The table below lists the minimum direct gap, density and mean nearest-neighbour distance of 19 crystals that contain aluminium, all calculated with optB88-vdW in VASP.

| crystal | structure | minimum direct gap (eV) | density (g/cm³) | mean nearest-neighbour distance (Å) |
|---|---|---|---|---|
| AlInCu2Te4 | I-4 | 0.406 | 5.5 | 2.6395 |
| AlCuTe2 | I-42d | 1.019 | 5.1 | 2.6165 |
| AlAs | zinc blende | 1.776 | 3.6 | 2.4787 |
| Al2SbP | P3m1 | 0.266 | 3.4 | 2.4686 |
| Al2InAsP2 | P3m1 | 1.446 | 3.6 | 2.4356 |
| AlGa2AsP2 | I-4m2 | 1.231 | 3.9 | 2.4039 |
| AlSiS | R-3m | 1.407 | 2.2 | 2.3440 |
| YScAlN3 | P3m1 | 1.572 | 4.9 | 2.2247 |
| BaAlSiH | P3m1 | 1.219 | 3.8 | 2.1506 |
| Al4SeC2S | I-4 | 1.592 | 3.1 | 2.0903 |
| CaAlSiH | P3m1 | 1.279 | 2.3 | 2.0840 |
| YAlO3 | cubic perovskite | 3.523 | 5.4 | 2.0026 |
| Al4C3 | R-3m | 2.157 | 2.9 | 1.9721 |
| YAlO3 | R-3c | 5.137 | 5.3 | 1.9684 |
| YAlO3 | Imma | 4.410 | 5.3 | 1.9665 |
| Al2InN3 | I-4m2 | 1.711 | 4.8 | 1.9562 |
| YAlO3 | P6_3/mmc | 4.047 | 4.6 | 1.9410 |
| AlGaCu2O4 | P-3m1 | 2.097 | 5.6 | 1.8968 |
| AlN | P-6m2 | 2.005 | 2.8 | 1.8157 |

There is a general tendency for the mean nearest-neighbour distance to be smaller when the minimum direct gap is larger, but it is a tendency, not a strict rule. For AlAs and BaAlSiH, the minimum direct gap is 1.776 eV and 1.219 eV, and the mean nearest-neighbour distance is 2.4787 Å and 2.1506 Å. Here the crystal with the larger minimum direct gap has the larger mean nearest-neighbour distance, against the tendency. If you take the 5 entries that contain oxygen, their minimum direct gap averages 3.843 eV. For the others the average is 1.363 eV.